A table of crystals of space group F-43m with their volume per atom and density

Here are 8 crystals of space group F-43m together with their volume per atom and density. These values are calculated, not measured: the method is PBE, and the program is VASP 6.6.1. The mean atomic mass listed here follows from the formula and does not depend on the calculations.

```
crystal  mean atomic mass (u)  volume per atom (Å³)  density (g/cm³)
In4Ru                  112.07                  26.1              7.1
SbSe2                   93.23                  26.8              5.8
MoH2                    32.66                   6.8              7.9
Mg2WO4                  42.35                  18.3              3.9
Zr5N                    78.35                  21.9              5.9
In2As                  101.52                  28.9              5.8
Ta4TeI                 163.05                  21.6             12.6
ScPdC4                  33.24                  10.6              5.2
```

There is a clear tendency here: where the volume per atom is larger, the mean atomic mass is usually higher too. An exception appears with SbSe2 and Ta4TeI. Although SbSe2 has the larger volume per atom (26.8 Å³ against 21.6 Å³), its mean atomic mass of 93.23 u is lower than the 163.05 u of Ta4TeI. Compare Zr5N and Ta4TeI. Their volume per atom is nearly the same (21.9 Å³ and 21.6 Å³), but their mean atomic mass differs clearly: 78.35 u against 163.05 u. The volume per atom ranges from 6.8 Å³ for MoH2 up to 28.9 Å³ for In2As.